**Table of density, maximum atomic spin moment and volume per atom for crystals of space group C2/m that contain oxygen**

Here are 7 crystals of space group C2/m that contain oxygen with their density, maximum atomic spin moment and volume per atom. The values come from PBE calculations run in the unnamed plane-wave code.

```
crystal     density (g/cm³)  max. spin moment of an atom (μB)  volume per atom (Å³)
Cd3CuO4                7.58                              0.56                 12.72
Cr2GaAuO4              7.47                              2.33                 12.07
Na2CoSnO4              5.06                              2.49                 11.79
Cr2CoAuO4              7.56                              2.39                 11.65
TiNbMo2O8              5.59                              0.63                 11.40
CuCrO2                 5.55                              2.34                 11.03
Li4MnCo3O8             4.76                              2.99                  8.44
```

Crystals with a larger maximum atomic spin moment mostly have a lower density, though not in every case. This does not hold for Cr2CoAuO4 and TiNbMo2O8, though: the maximum atomic spin moment of Cr2CoAuO4 is larger (2.39 μB compared with 0.63 μB), yet its density is higher than that of TiNbMo2O8 (7.56 g/cm³ compared with 5.59 g/cm³). Li4MnCo3O8 has the largest maximum atomic spin moment in the table at 2.99 μB, and Cd3CuO4 the smallest at 0.56 μB.